**Calculated maximum atomic spin moment and gap between filled and empty levels of point defects in crystals that contain germanium**

Below are PBEsol+D3(BJ) values of maximum atomic spin moment and gap between filled and empty levels for 6 point defects in crystals that contain germanium, all calculated with VASP 6.6.1. The structures had been relaxed with PBE before these calculations.

```
crystal     crystal structure                                               defect  max. spin moment of an atom (μB)  gap between filled and empty levels (eV)
GeSnO4                   Cmmm                         Sn vacancy, cell of 23 atoms                              0.64                                      0.00
Si3GeSn2N8                 Pm                                              12.5% C                              0.37                                      0.12
Si3GeO8                  P2/m                           Bi-doped, cell of 48 atoms                              0.24                                      0.12
Ge2N2O                 Cmc2_1                                                25% H                              0.17                                      0.00
Si5GeN8                   I-4  N vacancy (next to 1 Ge and 2 Si), cell of 27 atoms                              0.16                                      0.16
Mg2SiGeN4                  Pc            N vacancy (site 4 of 4), cell of 31 atoms                              0.14                                      0.23
```

The N vacancy in Mg2SiGeN4 sits at the bottom of the maximum atomic spin moment range with 0.14 μB, and the Sn vacancy in GeSnO4 at the top with 0.64 μB. The maximum atomic spin moment is usually smaller where the gap between filled and empty levels is larger. Si3GeSn2N8 with 12.5% C runs against this trend: its gap between filled and empty levels is larger than that of Ge2N2O with 25% H (0.12 eV against 0.00 eV), yet its maximum atomic spin moment is larger (0.37 μB against 0.17 μB).